Each row of the table is one of 9 carbon-doped crystals, with its substitution energy, maximum gap near the Fermi level and distance to the site's neighbours as obtained from PBE calculations in the unnamed code.

| crystal | crystal structure | defect | substitution energy (eV) | max. gap near the Fermi level (eV) | mean distance to neighbours (Å) |
|---|---|---|---|---|---|
| AlGa2AsP2 | P3m1 | C-doped, cell of 24 atoms | 2.30 | 1.097 | 2.0358 |
| Ga2AsP | C2 | C-doped, cell of 36 atoms | 2.70 | 0.740 | 2.0540 |
| Si3Ge3N8 | P-6 | C-doped, cell of 42 atoms | 2.85 | 1.925 | 1.8632 |
| Y2ScInN4 | I-4m2 | C-doped, cell of 32 atoms | 3.35 | 0.479 | 2.4032 |
| AlGa3In2N6 | P3m1 | C-doped, cell of 36 atoms | 3.40 | 0.486 | 1.9985 |
| Si2GeN4 | Imma | C-doped, cell of 28 atoms | 3.44 | 1.302 | 1.9496 |
| Sc4AlInN6 | C2 | C-doped, cell of 48 atoms | 3.62 | 0.877 | 2.2479 |
| ScN | P6_3/mmc | C-doped, cell of 32 atoms | 4.02 | 0.311 | 2.2192 |
| ScAlGa4N6 | Cm | C-doped, cell of 36 atoms | 4.09 | 1.335 | 2.0525 |

As a general tendency, the maximum gap near the Fermi level and the distance to the site's neighbours move in opposite directions: crystals whose maximum gap near the Fermi level is larger usually have a smaller distance to the site's neighbours. C-doped AlGa3In2N6 and C-doped Sc4AlInN6 are one counterexample. The maximum gap near the Fermi level of C-doped Sc4AlInN6 (0.877 eV) is larger than that of C-doped AlGa3In2N6 (0.486 eV), but the distance to the site's neighbours of C-doped Sc4AlInN6 (2.2479 Å) is larger than that of C-doped AlGa3In2N6 (1.9985 Å). Each defect is treated as neutral, and its energy is taken with the pure elements as the source and destination of the exchanged atoms.